## Band gap, electron affinity and ionisation energy of films with (001) faces that contain oxygen

The table below lists the band gap, electron affinity and ionisation energy of 7 films with (001) faces that contain oxygen, all calculated with PBEsol in VASP 6.6.1.

```
crystal,crystal structure,film,band gap (eV),electron affinity (eV),ionisation energy (eV)
Ta2O5(001),C2/c,8.1 Å,2.929,5.43,8.35
NaLiV2O6(001),C2/c,8.0 Å,3.064,4.39,7.45
Ti2SO3(001),–,"9 Å, S at the surface",1.966,5.20,7.17
LiAlO2(001),P4_12_12,6.3 Å,3.835,2.53,6.37
Sn3Se2O4(001),–,"8 Å, Se at the surface",0.629,5.31,5.93
Bi2O3(001),Pccn,11.2 Å,1.688,3.91,5.60
Hf3W2O10(001),–,"8 Å, W at the surface",0.145,3.63,3.77
```

Of the crystals in the table, LiAlO2(001) has the largest band gap, at 3.835 eV, and Hf3W2O10(001) has the smallest, at 0.145 eV. As a rule, crystals with a larger band gap also have a higher ionisation energy, though there are exceptions. Not every pair follows this. The ionisation energy of LiAlO2(001) (6.37 eV) is lower than that of Ta2O5(001) (8.35 eV), even though LiAlO2(001) has a larger band gap, 3.835 eV against 2.929 eV.